**Calculated density of states near the Fermi level and substitution energy of tungsten-doped crystals that contain carbon**

The table below lists the density of states near the Fermi level and substitution energy of 11 tungsten-doped crystals that contain carbon, all of which were calculated with PBEsol in VASP.

```
crystal,crystal structure,defect,DOS within 0.4 eV of the Fermi level (states/eV per atom),substitution energy (eV)
HfTiC2,P4/mmm,"W-doped, cell of 32 atoms",0.20,1.1
HfTaC2,R-3m,"W-doped, cell of 28 atoms",0.28,1.5
ZrNbC2,R-3m,"W-doped, cell of 28 atoms",0.30,1.3
Zr5Al2C3,R-3m,"W-doped, cell of 30 atoms",0.34,0.9
ZrNb3C4,R-3m,"W-doped, cell of 32 atoms",0.35,2.1
VAlC2,P3m1,"W-doped, +2% biaxial strain in the (0001) plane, cell of 32 atoms",0.36,0.4
Ti3MoCN3,Amm2,"W-doped, cell of 32 atoms",0.36,0.3
TaNbC2,Pmma,"W-doped, cell of 32 atoms",0.41,1.2
Ta2Nb4C3,Cm,"W-doped, cell of 27 atoms",0.41,0.5
Hf2Mo2C3,R3m,"W-doped, cell of 28 atoms",0.43,0.2
TiMoCN,P3m1,"W-doped, cell of 36 atoms",0.65,0.1
```

A general tendency emerges from the data, in that a lower substitution energy is usually found in crystals with a higher density of states near the Fermi level. An exception to the trend appears when W-doped ZrNb3C4 is compared with W-doped HfTiC2. The density of states near the Fermi level of W-doped ZrNb3C4, 0.35 states/eV per atom, is higher than that of W-doped HfTiC2, 0.20 states/eV per atom, and still its substitution energy is higher, 2.1 eV against 1.1 eV. A second departure from this tendency appears for W-doped TaNbC2 and W-doped Zr5Al2C3: although W-doped TaNbC2 has the higher density of states near the Fermi level (0.41 states/eV per atom against 0.34 states/eV per atom), its substitution energy of 1.2 eV is higher than the 0.9 eV found for W-doped Zr5Al2C3. Of all the crystals listed, W-doped ZrNb3C4 shows the highest substitution energy (2.1 eV) and W-doped TiMoCN the lowest (0.1 eV). Averaged over the 3 crystals that contain molybdenum, the substitution energy comes to 0.2 eV, compared with 1.1 eV for the others.

Energies of the defects are given for neutral defects and for exchange of atoms with the pure elements.